## Crystals that contain sodium, calculated band gap and volume per atom

Calculated values (PBEsol, VASP) of the band gap and volume per atom are listed for 15 crystals that contain sodium. The column of mean atomic mass is derived from the formula alone. Measured band gaps are usually larger than those calculated with PBEsol. Whether each of these crystals can actually be made is not established by the calculations, and some are known only on paper.

| crystal | structure | band gap (eV) | mean atomic mass (u) | volume per atom (Å³) |
|---|---|---|---|---|
| Na6I3N | Fm-3m | 0.59 | 53.3 | 29.94 |
| Na6HgSn2 | C2/m | 0.00 | 64.0 | 28.23 |
| Na5InGe2 | P2_1/m | 0.00 | 46.9 | 27.56 |
| NaYSO | P3m1 | 3.22 | 40.0 | 24.91 |
| KNa3Cl4 | Pm-3m | 4.73 | 31.2 | 24.52 |
| NaLaTi2Se6 | P4/mmm | 0.00 | 73.1 | 24.00 |
| Na2TiZnSe3S | Cm | 0.58 | 53.5 | 23.82 |
| Na6LiAgS4 | C2/m | 2.35 | 31.7 | 22.78 |
| NaTiAs | P4/nmm | 0.00 | 48.6 | 20.62 |
| NaTi2PC | P4mm | 0.00 | 32.3 | 18.71 |
| Na3YF6 | P2_1/c | 6.59 | 27.2 | 14.22 |
| Na2LiTlF6 | Fm-3m | 3.38 | 37.1 | 13.83 |
| Na2HF | P4/mmm | 3.43 | 16.5 | 12.93 |
| NaW2O6 | Fm-3m | 0.00 | 54.1 | 12.61 |
| NaNb2HO6 | R3 | 2.84 | 30.6 | 11.83 |

Band gap and mean atomic mass mostly run opposite: a larger band gap usually means a lower mean atomic mass. An exception: the band gap of Na6I3N is larger than that of NaTi2PC (0.59 eV against 0.00 eV), but its mean atomic mass is higher (53.3 u against 32.3 u). Na2TiZnSe3S and Na5InGe2 also depart from the tendency: the band gap of Na2TiZnSe3S, 0.58 eV, is larger than that of Na5InGe2, 0.00 eV, but the mean atomic mass of Na2TiZnSe3S, 53.5 u, is higher than that of Na5InGe2, 46.9 u.